**Crystals of four elements: calculated elastic constant C33 and bulk modulus**

This table covers 8 crystals of four elements. The columns give elastic constant C33 and bulk modulus, calculated with MACE-MPA-0 using MACE.

| crystal | structure | C33 (GPa) | bulk modulus (GPa) |
|---|---|---|---|
| Cs2AuAsI6 | P4/mmm | 14 | 16.00 |
| Mg4TeSe2S | I-42m | 60 | 46.82 |
| KZn4SbO3 | P-6m2 | 63 | 51.61 |
| LuY3Zr4Hf8 | P-6m2 | 128 | 79.70 |
| PtSiSnC | P3m1 | 287 | 104.60 |
| YNbGe2O8 | I-4 | 222 | 184.24 |
| ZrNbGe2O8 | I-4m2 | 400 | 186.49 |
| Zr2NbW3N6 | P3m1 | 260 | 243.41 |

Sorting by the elastic constant C33 roughly sorts the crystals by the bulk modulus as well, in the same direction. One exception involves PtSiSnC and YNbGe2O8. Of the two, PtSiSnC has the higher elastic constant C33, 287 GPa to 222 GPa. Its bulk modulus, at 104.60 GPa, is lower than the 184.24 GPa of YNbGe2O8.

Of all entries, Zr2NbW3N6 has the highest bulk modulus (243.41 GPa). Cs2AuAsI6 has the lowest (16.00 GPa). For the 3 crystals that contain niobium, the mean bulk modulus is 204.71 GPa. For the rest it is 59.75 GPa.